With r2SCAN+D4 in VASP, the maximum atomic spin moment and gap between filled and empty levels were calculated for 7 point defects in crystals that contain nitrogen. The table collects the results. All structures were first relaxed with PBE, and these relaxed structures were used here.

| crystal | crystal structure | defect | max. spin moment of an atom (μB) | gap between filled and empty levels (eV) |
|---|---|---|---|---|
| Ga5InN6 | Pm | Ga vacancy (site 2 of 5), cell of 23 atoms | 0.53 | 0.384 |
| Ga3AlN4 | P-43m | Al vacancy, cell of 31 atoms | 0.48 | 0.624 |
| Li3N | P6/mmm | C-doped, +1% biaxial strain in the (0001) plane, cell of 32 atoms | 0.36 | 0.000 |
| SiC2N4 | Pn-3m | Al-doped, cell of 28 atoms | 0.22 | 0.000 |
| Si2N2O | Cmc2_1 | N vacancy, cell of 29 atoms | 0.18 | 1.322 |
| Si3N4 | P31c | S-doped, cell of 28 atoms | 0.13 | 0.584 |
| Al3Ga2InN6 | P3m1 | Al interstitial, cell of 49 atoms | 0.12 | 0.152 |

No clear connection between maximum atomic spin moment and gap between filled and empty levels can be seen in these data.